### Volume per atom and density of states near the Fermi level of crystals that contain lead

The values in this table were calculated, not taken from elsewhere: volume per atom and density of states near the Fermi level for 9 crystals that contain lead, from PBEsol runs in the unnamed code.

\begin{tabular}{lrrr}
\hline
crystal & structure & volume per atom (Å³) & DOS within 0.2 eV of the Fermi level (states/eV per atom) \\
\hline
Ca2FePbO6 & I4/m & 12.012 & 0.49 \\
SrNb2PbO6 & P4/mmm & 13.076 & 0.31 \\
VPbO2 & R-3m & 14.216 & 0.99 \\
NbPb2SbO6 & Pmm2 & 16.332 & 0.21 \\
MnPbO2 & Cmcm & 17.201 & 0.13 \\
ThIrPb & P-62m & 22.926 & 0.26 \\
Ga4Sn3Pb & I-42m & 23.203 & 0.49 \\
Ge9Pb & R3m & 24.538 & 0.09 \\
SiGe2Pb & Pmn2\_1 & 25.803 & 0.10 \\
\hline
\end{tabular}

There was a general tendency for a larger volume per atom to go with a lower density of states near the Fermi level. This did not hold for Ga4Sn3Pb compared with NbPb2SbO6. With a larger volume per atom of 23.203 Å³ against 16.332 Å³, Ga4Sn3Pb still had a higher density of states near the Fermi level, 0.49 states/eV per atom against 0.21 states/eV per atom. The volume per atom ranged from 12.012 Å³ for Ca2FePbO6 up to 25.803 Å³ for SiGe2Pb. Taking only the 5 crystals that contain oxygen, I got a mean volume per atom of 14.567 Å³. The others gave a mean of 24.117 Å³.